# Volume per atom and minimum direct gap of crystals that contain arsenic

For 10 crystals that contain arsenic, the volume per atom and minimum direct gap were calculated with PBE+D3 in GPAW and are given in the table. The mean atomic mass column follows directly from the formula, not from the calculations.

```
crystal           volume per atom (Å³)  mean atomic mass (u)  minimum direct gap (eV)
AsI3 (R-3)                        38.2                   114                      2.1
MgZnAsI (P3m1)                    29.6                    73                      0.4
AlGa2InAs4 (Pm)                   24.6                    73                      0.4
Al3InAs4 (P-43m)                  24.4                    62                      1.3
Al4SbAs2P (Pm)                    23.9                    51                      0.8
GaAlAs2 (R3m)                     23.3                    62                      0.8
Ga3As2P (Imm2)                    22.6                    65                      0.7
AlGaAsP (Pmc2_1)                  22.0                    51                      1.3
Al2AsP (P-4m2)                    21.8                    40                      1.5
ZnSiAs2 (I-42d)                   21.6                    61                      1.1
```

Among the crystals listed, the volume per atom is largest for AsI3 at 38.2 Å³ and smallest for ZnSiAs2 at 21.6 Å³. Crystals with a higher mean atomic mass tend to have a larger volume per atom as well. This does not hold for Ga3As2P and Al4SbAs2P. The mean atomic mass of Ga3As2P is higher, 65 u against 51 u, while its volume per atom is smaller, 22.6 Å³ against 23.9 Å³.